## C-axis Drude plasma energy, lattice parameter c and basal-plane product of resistivity and mean free path of crystals of the WC type: calculated values

Calculations with PBEsol in the unnamed code provided the c-axis Drude plasma energy, lattice parameter c and basal-plane product of resistivity and mean free path of the 17 crystals of the WC type collected in the following table.

| crystal | c-axis Drude plasma energy (eV) | c (Å) | basal-plane product of resistivity and mean free path (×10⁻¹⁶ Ω m²) |
|---|---|---|---|
| LiPt | 3.41 | 4.216 | 7.249 |
| AgSb | 7.11 | 4.531 | 7.976 |
| ZrTi | 3.40 | 4.855 | 14.088 |
| PtIr | 7.15 | 4.494 | 5.123 |
| MgRu | 5.01 | 4.398 | 6.621 |
| MoP | 6.13 | 3.171 | 12.311 |
| WGe | 4.56 | 3.584 | 28.192 |
| ZnPt | 8.88 | 4.103 | 7.542 |
| CuIr | 4.45 | 4.270 | 5.924 |
| MoSb | 4.73 | 3.579 | 14.698 |
| TaAs | 2.29 | 3.456 | 79.515 |
| InPd | 8.21 | 4.139 | 9.980 |
| AuIr | 6.22 | 4.709 | 6.884 |
| LiPd | 3.46 | 4.150 | 7.649 |
| AgIr | 3.17 | 4.759 | 6.147 |
| WSi | 4.43 | 3.506 | 20.722 |
| NbAs | 2.53 | 3.459 | 67.312 |

Of all the entries, ZrTi shows the largest lattice parameter c (4.855 Å), while MoP shows the smallest lattice parameter c (3.171 Å). The basal-plane product of resistivity and mean free path and the lattice parameter c vary largely in opposite directions: a larger basal-plane product of resistivity and mean free path usually coincides with a smaller lattice parameter c.

One deviation concerns ZrTi and LiPt. The basal-plane product of resistivity and mean free path is larger for ZrTi, at 14.088 ×10⁻¹⁶ Ω m² against 7.249 ×10⁻¹⁶ Ω m², but the lattice parameter c of ZrTi, 4.855 Å, is larger than that of LiPt, 4.216 Å. On average, the lattice parameter c is 4.558 Å for the 4 crystals that contain iridium and 3.934 Å for the others.